The net spin moment per atom, density of states near the Fermi level and surface energy below were calculated for 7 films that contain cobalt with PBEsol, using VASP.

| crystal | crystal structure | film | net moment per atom (μB) | DOS within 0.2 eV of the Fermi level (states/eV per atom) | surface energy (J/m²) |
|---|---|---|---|---|---|
| CoRuSi2(001) | P2_1 | 9.2 Å | 0.00 | 0.5 | 2.102 |
| InCo(110) | CsCl type | 17.4 Å | 0.05 | 0.8 | 1.347 |
| MnCo3(110) | P4/mmm | 3.9 Å | 2.19 | 0.9 | 2.493 |
| Fe2CoPt(110) | Pmmm | 4.2 Å | 2.02 | 0.9 | 2.118 |
| Co2Cu(11-20) | CdI2 type | 6.2 Å | 1.13 | 1.0 | 2.549 |
| CoNi3(0001) | P6_3/mmc | 8.0 Å | 0.94 | 1.4 | 2.264 |
| CoRh(11-20) | WC type | 3.9 Å | 1.37 | 1.5 | 2.708 |

The highest density of states near the Fermi level belongs to CoRh(11-20) (1.5 states/eV per atom), the lowest to CoRuSi2(001) (0.5 states/eV per atom). By and large, the crystals with the higher surface energy are also those with the higher density of states near the Fermi level. Compare CoRuSi2(001) with InCo(110). With 2.102 J/m², CoRuSi2(001) has the higher surface energy (against 1.347 J/m²), yet its density of states near the Fermi level of 0.5 states/eV per atom is lower than the 0.8 states/eV per atom of InCo(110).